This table holds the electron affinity, minimum direct gap and ionisation energy of 7 films with (100) faces. All values were computed in the unnamed code at the HSEsol level. All structures used here come from an earlier relaxation with HSE06.

| crystal | crystal structure | film | electron affinity (eV) | minimum direct gap (eV) | ionisation energy (eV) |
|---|---|---|---|---|---|
| Zn4CdTeSe4(100) | Imm2 | 8.2 Å | 3.652 | 2.365 | 6.017 |
| MgZn2Hg2Te5(100) | I-4m2 | 4.5 Å | 3.351 | 2.257 | 5.609 |
| ScHfTaO6(100) | P4_2nm | 9.6 Å | 3.627 | 5.262 | 8.890 |
| Mg2InCuS4(100) | I-42m | 8.4 Å | 3.545 | 2.407 | 5.833 |
| Zn2GeSnAs4(100) | I-4 | 8.6 Å | 4.707 | 0.931 | 5.310 |
| MgSn2Pb2Se5(100) | Imm2 | 8.3 Å | 3.333 | 1.531 | 4.807 |
| Zn4CdTe4Se(100) | Imm2 | 4.3 Å | 2.967 | 3.088 | 6.055 |

The minimum direct gap is largest for ScHfTaO6(100) (5.262 eV) and smallest for Zn2GeSnAs4(100) (0.931 eV). In most cases a crystal whose ionisation energy is higher than another's also has a minimum direct gap that is larger. Compare Zn4CdTeSe4(100) and Mg2InCuS4(100): the ionisation energy is 6.017 eV for Zn4CdTeSe4(100) and 5.833 eV for Mg2InCuS4(100), while the minimum direct gap is 2.365 eV and 2.407 eV. So here the higher ionisation energy goes with the smaller minimum direct gap.